## Crystals that contain silicon: formation energies

The following table gives formation energies for 10 crystals that contain silicon, as calculated by VASP at the LDA level. The mean atomic mass is not a calculated result. It follows from the chemical formula.

```
crystal                formation energy (eV/atom)  mean atomic mass (u)
Si4GeC5 (R3m)                              -0.128                    25
Si6GeC5 (P3m1)                             -0.054                    25
Si2GeN4 (P1)                               -1.101                    26
Si7GeSnC7 (R3m)                             0.216                    30
In2Si3O9 (P6_3/mcm)                        -2.647                    33
LaNbSi2O8 (I-4m2)                          -3.197                    35
CoNi2RuSi8 (P2/m)                          -0.490                    42
Si4Ge4SnC (R3m)                             0.293                    53
RuSi (rock salt)                            0.033                    65
TiPtSi (half-Heusler)                      -0.996                    90
```

In this table, formation energy does not follow mean atomic mass in any clear way. The highest formation energy in the table is that of Si4Ge4SnC (0.293 eV/atom), the lowest that of LaNbSi2O8 (-3.197 eV/atom). Mean formation energy: 0.082 eV/atom for the 4 crystals that contain carbon, -1.400 eV/atom for the rest.